Calculated density and mean nearest-neighbour distance for 9 crystals of space group Fd-3m are tabulated here. Method: CHGNet 0.3.0, program: the chgnet package. The mean atomic mass is not a calculated result. It follows from the formula.

```
crystal   density (g/cm³)  mean atomic mass (u)  mean nearest-neighbour distance (Å)
HfTe2                7.21                 144.6                                2.888
CsSb2Se6             4.61                  94.5                                2.892
Ta2Cd2O7             7.97                  63.5                                2.065
Ca2Ta2O7             6.28                  50.4                                2.070
La2Ti2O7             5.60                  44.1                                2.077
Ge3N4                6.32                  39.1                                1.944
Cu3O4                5.89                  36.4                                1.952
KAlO2                2.48                  24.5                                2.146
Si3N4                3.95                  20.0                                1.816
```

The mean nearest-neighbour distance and the mean atomic mass tend to rise together, with some exceptions. Not every pair follows this. For KAlO2 the mean nearest-neighbour distance is 2.146 Å, for Ta2Cd2O7 it is 2.065 Å, yet the mean atomic mass of KAlO2, at 24.5 u, is lower than the 63.5 u of Ta2Cd2O7. HfTe2 (mean nearest-neighbour distance 2.888 Å, mean atomic mass 144.6 u) and CsSb2Se6 (mean nearest-neighbour distance 2.892 Å, mean atomic mass 94.5 u) match in mean nearest-neighbour distance but not in mean atomic mass.